**Computed effective electron mass, effective hole mass and minimum direct gap of crystals that contain gallium**

Below are the effective electron mass, effective hole mass and minimum direct gap of 7 crystals that contain gallium. These were computed, not measured. We used PBE as run in CP2K 2026.2. We did not relax the structures here. That had been done earlier with PBEsol.

```
crystal           electron mass (mₑ)  hole mass (mₑ)  minimum direct gap (eV)
Ga3AlAs4 (Cm)                  0.048            0.13                      0.7
Ga3InB2N6 (P3m1)               0.327            0.75                      0.9
Ga2B2PN3 (Amm2)                0.253            0.54                      0.7
SrGa2O4 (Cc)                   0.357            1.37                      3.0
YGaN2 (P-4m2)                  0.226            1.36                      1.8
AlGa2InO6 (R3)                 0.255            1.59                      2.7
Ga7As3P4 (Cm)                  0.075            0.16                      1.2
```

Effective electron mass and effective hole mass tended to rise together. A larger effective electron mass usually came with a larger effective hole mass. The tendency failed for Ga3InB2N6 and YGaN2. Ga3InB2N6 had a larger effective electron mass (0.327 mₑ against 0.226 mₑ). But its effective hole mass of 0.75 mₑ was smaller than the 1.36 mₑ of YGaN2. The effective electron mass ranged from 0.048 mₑ for Ga3AlAs4 to 0.357 mₑ for SrGa2O4. By effective electron mass, Ga2B2PN3 and AlGa2InO6 were almost twins, with 0.253 mₑ and 0.255 mₑ. By effective hole mass they were not, with 0.54 mₑ and 1.59 mₑ. These were calculated crystals. The calculations did not show that all can be made, and some exist only on paper.